## Crystals of the Cu3Au type and their calculated maximum zone-centre phonon frequency without LO shift and lattice parameter a

Calculations with SevenNet-l3i5, carried out in SevenNet, provide the maximum zone-centre phonon frequency without LO shift and lattice parameter a of the 7 crystals of the Cu3Au type listed in the table below.

| crystal | max. phonon at Γ, no LO shift (cm⁻¹) | a (Å) |
|---|---|---|
| ScGa3 | 198 | 4.12 |
| ZnAl3 | 253 | 4.02 |
| ZnAu3 | 128 | 4.10 |
| Co3Pt | 220 | 3.65 |
| FeCo3 | 272 | 3.55 |
| FePd3 | 214 | 3.90 |
| ZrNi3 | 267 | 3.75 |

The highest maximum zone-centre phonon frequency without LO shift in the table belongs to FeCo3, at 272 cm⁻¹, while the lowest is that of ZnAu3, at 128 cm⁻¹. On the whole, the maximum zone-centre phonon frequency without LO shift is lower where the lattice parameter a is larger. ScGa3 departs from this tendency: its lattice parameter a is larger than that of ZnAu3 (4.12 Å against 4.10 Å), yet its maximum zone-centre phonon frequency without LO shift is higher (198 cm⁻¹ against 128 cm⁻¹). With values of 4.12 Å and 4.10 Å, ScGa3 and ZnAu3 are nearly alike in lattice parameter a, whereas their maximum zone-centre phonon frequency without LO shift of 198 cm⁻¹ and 128 cm⁻¹ sets them clearly apart.